Below are substitution energy and distance to the site's neighbours of 18 sulfur-doped crystals, calculated with PBEsol using Quantum ESPRESSO 7.5.

```
crystal    crystal structure                                                               defect  substitution energy (eV)  mean distance to neighbours (Å)
CaF2                fluorite                                            S-doped, cell of 24 atoms                     7.484                           2.5656
Ba2HF3                   R3m                                            S-doped, cell of 24 atoms                     5.806                           2.8717
Si5GeN8                   Pm                                            S-doped, cell of 28 atoms                     4.713                           2.1690
Al2GaN3               I4/mmm                                            S-doped, cell of 30 atoms                     3.737                           2.2718
ZrNCl                      –                                     S-doped, sheet, cell of 24 atoms                     2.917                           2.5922
CdCl2                      –                                     S-doped, sheet, cell of 36 atoms                     2.686                           2.5489
W2MoN3                 P-6m2                                            S-doped, cell of 24 atoms                     2.260                           2.3246
MoN                 P6_3/mmc                                            S-doped, cell of 32 atoms                     2.062                           2.2950
Sc3AlN4                 Pmmm  S-doped, +0.75% biaxial strain in the (100) plane, cell of 32 atoms                     1.675                           2.3625
NaAgCl2               P4/mmm                                            S-doped, cell of 32 atoms                     1.568                           2.5738
AgCl                    R-3m   S-doped, +2.4% biaxial strain in the (111) plane, cell of 32 atoms                     1.068                           2.5038
La2TiMoN4              P-6m2                                            S-doped, cell of 32 atoms                     0.999                           2.4786
Cu4BrCl3                P3m1                                            S-doped, cell of 32 atoms                     0.153                           2.1547
YN                 rock salt                                            S-doped, cell of 32 atoms                    -0.074                           2.5889
FeSe2                   Pnnm                                            S-doped, cell of 24 atoms                    -0.239                           2.3253
LaY2N3                 P-3m1                                            S-doped, cell of 24 atoms                    -0.639                           2.6768
InAs               rock salt                                            S-doped, cell of 32 atoms                    -1.237                           2.7990
Ga2AsN                   R3m                                            S-doped, cell of 28 atoms                    -1.250                           2.5160
```

Of all entries, S-doped CaF2 has the highest substitution energy (7.484 eV) and S-doped Ga2AsN the lowest (-1.250 eV). In this table, distance to the site's neighbours and substitution energy show no clear relation. Similar distances to the site's neighbours (2.5656 Å for S-doped CaF2, 2.5489 Å for S-doped CdCl2) do not bring similar substitution energies here: 7.484 eV against 2.686 eV. All defects are neutral. Their energies refer to atoms exchanged with the pure elements.